This table gives the minimum direct gap, electron affinity and ionisation energy of 16 films with (111) faces, as obtained from HSE06@PBE calculations carried out in GPAW 26.7.0. The geometries entering these calculations come from a prior relaxation with PBEsol.

\begin{tabular}{lrrrrr}
\hline
crystal & crystal structure & film & minimum direct gap (eV) & electron affinity (eV) & ionisation energy (eV) \\
\hline
Cs2SnBr6(111) & Fm-3m & 18.7 Å & 2.53 & 4.5 & 7.07 \\
Na4Ag2S3(111) & – & 11 Å, Ag at the surface & 1.81 & 4.3 & 6.11 \\
Si(111) & diamond & 9.4 Å, H-capped & 2.55 & 3.4 & 5.16 \\
Cs2TeCl6(111) & Fm-3m & 18.1 Å & 3.55 & 3.1 & 6.55 \\
PbF2(111) & fluorite & 3.4 Å & 5.83 & 3.0 & 7.85 \\
CaBrCl(111) & – & 8 Å, Br at the surface & 6.48 & 2.0 & 8.28 \\
Cs2HfCl6(111) & Fm-3m & 6.0 Å & 5.93 & 1.9 & 7.83 \\
Na3LiO2(111) & – & 13 Å, Li at the surface & 3.64 & 1.9 & 5.52 \\
Na2Te(111) & antifluorite & 8.4 Å & 2.92 & 1.7 & 4.65 \\
CaCl2(111) & fluorite & 7.6 Å & 6.97 & 1.7 & 8.31 \\
Rb2Se(111) & antifluorite & 18.4 Å & 2.78 & 1.1 & 3.72 \\
Mg2OsH6(111) & Fm-3m & 3.8 Å & 5.06 & 1.0 & 6.10 \\
SrF2(111) & fluorite & 13.3 Å & 8.53 & 1.0 & 9.53 \\
Li2O(111) & antifluorite & 10.6 Å & 4.32 & 0.9 & 5.21 \\
Li2S(111) & antifluorite & 16.4 Å & 4.40 & 0.9 & 5.29 \\
K2Na4S3(111) & – & 11 Å, K at the surface & 2.23 & 0.8 & 3.07 \\
\hline
\end{tabular}

Looking down the table, one sees that the minimum direct gap mostly follows the ionisation energy: crystals with a higher ionisation energy usually have a larger minimum direct gap. Cs2SnBr6(111) is an exception to this trend: its ionisation energy is higher than that of Li2O(111) (7.07 eV against 5.21 eV), yet its minimum direct gap is smaller (2.53 eV against 4.32 eV). The comparison of Na4Ag2S3(111) with Na2Te(111) gives a further counterexample. The ionisation energy is higher for Na4Ag2S3(111) (6.11 eV) than for Na2Te(111) (4.65 eV), while the minimum direct gap is smaller for Na4Ag2S3(111) (1.81 eV) than for Na2Te(111) (2.92 eV). Na4Ag2S3(111) and Mg2OsH6(111) have nearly the same ionisation energy (6.11 eV and 6.10 eV), but their minimum direct gap differs clearly: 1.81 eV for Na4Ag2S3(111) and 5.06 eV for Mg2OsH6(111).